## Volume per atom, density of states near the Fermi level, density and formation energy for a set of crystals that contain selenium

This table gives calculated values of the volume per atom, density of states near the Fermi level, density and formation energy for 12 crystals that contain selenium. All values come from rev-vdW-DF2 calculations run in VASP 6.6.1.

| crystal | structure | volume per atom (Å³) | DOS within 0.2 eV of the Fermi level (states/eV per atom) | density (g/cm³) | formation energy (eV/atom) |
|---|---|---|---|---|---|
| Ni4Te3Se | P4mm | 19.569 | 0.97 | 7.4 | -0.181 |
| PdSe2 | P6_3/mmc | 20.600 | 0.56 | 7.1 | -0.048 |
| FeBi2Se4 | R-3m | 25.582 | 0.55 | 7.3 | -0.223 |
| PtWSe4 | P2/m | 21.564 | 0.54 | 8.9 | -0.200 |
| CrAsSe4 | P2/m | 21.305 | 0.50 | 5.8 | -0.250 |
| HfNbMoSe6 | P3m1 | 21.970 | 0.45 | 7.1 | -0.832 |
| HfTaSe4 | P-3m1 | 23.214 | 0.40 | 8.1 | -1.043 |
| CrPtSe4 | P-3m1 | 20.498 | 0.37 | 7.6 | -0.404 |
| ZrWSe4 | P3m1 | 22.759 | 0.35 | 7.2 | -0.755 |
| Pt3Te2Se4 | P3m1 | 21.926 | 0.35 | 9.7 | -0.363 |
| HfPtTe2Se2 | P2/m | 25.162 | 0.31 | 8.7 | -0.592 |
| TiPt2Se3S3 | P3m1 | 19.966 | 0.18 | 7.1 | -0.675 |

- With 0.97 states/eV per atom, the density of states near the Fermi level of Ni4Te3Se is the highest in this table. The density of states near the Fermi level of TiPt2Se3S3, 0.18 states/eV per atom, is the lowest.
- Crystals with a higher formation energy tend to have a higher density of states near the Fermi level as well.
- Not every pair fits. Take HfPtTe2Se2 (formation energy -0.592 eV/atom, density of states near the Fermi level 0.31 states/eV per atom) and HfTaSe4 (formation energy -1.043 eV/atom, density of states near the Fermi level 0.40 states/eV per atom): HfPtTe2Se2 has the higher formation energy, yet its density of states near the Fermi level is lower.
- Among the crystals in the table, 5 contain platinum. Their mean density of states near the Fermi level is 0.35 states/eV per atom, compared with 0.54 states/eV per atom for all others.